Each of the 11 crystals of space group P3m1 that contain tantalum in the table was calculated with EAM in LAMMPS, and the table gives the resulting elastic constant C33 and elastic constant C13.

| crystal | C33 (GPa) | C13 (GPa) |
|---|---|---|
| Ti2TaW3 | 343.4 | 107.6 |
| Zr2Ta | 213.6 | 84.2 |
| Ti2Ta | 237.2 | 76.5 |
| TiTaCo | 274.1 | 88.1 |
| TaFe8W3 | 384.2 | 174.5 |
| Ti2TaCo8Mo | 267.0 | 118.2 |
| Ta2Cu3Ag | 195.9 | 58.0 |
| Ti3Ta2 | 207.0 | 66.0 |
| TaCoW | 270.6 | 80.1 |
| TiTaMo | 309.6 | 108.4 |
| Ti2TaCu3 | 174.9 | 54.3 |

Crystals with a higher elastic constant C13 tend to have a higher elastic constant C33 as well, though not in every case. A departure from this pattern is seen for Ti2TaCo8Mo and Ti2TaW3. Their elastic constants C13 are 118.2 GPa and 107.6 GPa, so Ti2TaCo8Mo has the higher elastic constant C13, but the elastic constants C33 are 267.0 GPa and 343.4 GPa, so the elastic constant C33 of Ti2TaCo8Mo is lower.